### Density, mean nearest-neighbour distance and bulk modulus of crystals of three elements

Data: density, mean nearest-neighbour distance and bulk modulus of 9 crystals of three elements, each value calculated in the unnamed code with r2SCAN.

| crystal | density (g/cm³) | mean nearest-neighbour distance (Å) | bulk modulus (GPa) |
|---|---|---|---|
| MgIn2Sn (Cmmm) | 6.2 | 3.179 | 46 |
| In3SbP2 (I-4m2) | 5.1 | 2.623 | 58 |
| Si3Ge4Sn (P-43m) | 4.5 | 2.446 | 75 |
| ZnCd3O4 (P-43m) | 6.4 | 2.061 | 117 |
| YGaO3 (P6_3cm) | 5.6 | 1.987 | 174 |
| ThOs2Ge2 (I4/mmm) | 13.7 | 2.624 | 178 |
| CdRe3Ge2 (P6/mmm) | 12.6 | 2.626 | 197 |
| TiTaW2 (P4mm) | 15.0 | 2.746 | 212 |
| TaNbC (P3m1) | 11.3 | 2.191 | 252 |

The density ranges from 4.5 g/cm³ for Si3Ge4Sn to 15.0 g/cm³ for TiTaW2. A higher bulk modulus generally goes with a higher density. Si3Ge4Sn and MgIn2Sn run against this tendency. Si3Ge4Sn has the higher bulk modulus, 75 GPa against 46 GPa, but its density, 4.5 g/cm³, is lower than the 6.2 g/cm³ of MgIn2Sn. The same deviation also occurs for TaNbC and ThOs2Ge2. With 252 GPa, TaNbC has the higher bulk modulus of the two (ThOs2Ge2: 178 GPa), yet its density of 11.3 g/cm³ is lower than the 13.7 g/cm³ of ThOs2Ge2.